We begin with a table of 15 lead-doped crystals, giving the maximum gap near the Fermi level and change in volume per atom of each as calculated with r2SCAN in the program VASP.

```
crystal      crystal structure                      defect  max. gap near the Fermi level (eV)  change in volume (%)
AlGa4As5                   I-4  Pb-doped, cell of 40 atoms                                 0.8                  2.47
AlGa2As2N                I-4m2  Pb-doped, cell of 30 atoms                                 0.4                  2.97
Ga2Ag2TeSe3               Fmm2  Pb-doped, cell of 32 atoms                                 0.2                  2.17
Al3InSbP3                 Pmm2  Pb-doped, cell of 32 atoms                                 0.4                  1.31
InAlSb2                    R3m  Pb-doped, cell of 28 atoms                                 0.2                  2.63
Si                     diamond  Pb-doped, cell of 54 atoms                                 0.7                  1.38
TlBiSeS                    R3m  Pb-doped, cell of 28 atoms                                 0.6                 −0.21
Al2GaInSb4                  Cm  Pb-doped, cell of 32 atoms                                 0.3                  1.22
LaCrO3                    R-3c  Pb-doped, cell of 40 atoms                                 2.3                 −0.39
ScVO4                   I4_1/a  Pb-doped, cell of 24 atoms                                 2.4                  4.89
Al2BP3                    P3m1  Pb-doped, cell of 24 atoms                                 0.6                  2.96
In2O3                     R-3c  Pb-doped, cell of 30 atoms                                 1.0                  1.90
InCuO2                P6_3/mmc  Pb-doped, cell of 32 atoms                                 0.5                  2.54
Ca2NbBiO6                 Amm2  Pb-doped, cell of 40 atoms                                 3.4                 −0.83
Al2GaN3                   Pmmm  Pb-doped, cell of 48 atoms                                 1.8                  4.17
```

In this table there is no clear relation between the change in volume per atom and the maximum gap near the Fermi level. The change in volume per atom is largest for Pb-doped ScVO4 (4.89 %) and smallest for Pb-doped Ca2NbBiO6 (−0.83 %).